Effective electron mass, density and mean nearest-neighbour distance for crystals that contain tellurium

This table collects calculated effective electron mass, density and mean nearest-neighbour distance for 12 crystals that contain tellurium, obtained with optB88-vdW as implemented in CP2K. The column of mean atomic mass derives from the chemical formula rather than from the calculations.

| crystal | mean atomic mass (u) | electron mass (mₑ) | density (g/cm³) | mean nearest-neighbour distance (Å) |
|---|---|---|---|---|
| WMoTe2Se2 (P-6m2) | 115.5 | 0.47 | 8.0 | 2.663 |
| Pb4TeSe2S (Pm) | 143.3 | 0.29 | 7.4 | 2.968 |
| W2Mo2Te5S3 (Pm) | 107.8 | 0.73 | 7.4 | 2.563 |
| Pb5Te2SeS2 (I4mm) | 143.4 | 0.95 | 7.3 | 2.955 |
| SnPb3Te4 (Pm-3m) | 156.3 | 0.12 | 7.2 | 3.298 |
| Pb4TeSeS2 (Pm) | 137.4 | 0.33 | 7.1 | 2.931 |
| Mo2Te3S (Imm2) | 101.1 | 0.67 | 6.6 | 2.662 |
| BiSbTeSe2 (R3m) | 123.3 | 0.12 | 6.5 | 2.972 |
| CuBiTeCl2 (Cmcm) | 94.2 | 0.32 | 5.9 | 2.762 |
| TeO2 (P4_12_12) | 53.2 | 0.76 | 5.8 | 1.961 |
| CsAlTeSe (Fmmm) | 91.6 | 0.42 | 4.4 | 2.778 |
| Al4TeSeS2 (P3m1) | 47.3 | 0.48 | 3.1 | 2.461 |

- Crystals with a larger mean nearest-neighbour distance mostly have a smaller effective electron mass.
- For Pb5Te2SeS2 and WMoTe2Se2, the tendency is reversed. Although Pb5Te2SeS2 has the larger mean nearest-neighbour distance (2.955 Å against 2.663 Å), its effective electron mass of 0.95 mₑ is larger than that of WMoTe2Se2, 0.47 mₑ.
- Although the mean nearest-neighbour distance of Pb4TeSe2S (2.968 Å) is close to that of Pb5Te2SeS2 (2.955 Å), their effective electron mass differs clearly, at 0.29 mₑ and 0.95 mₑ.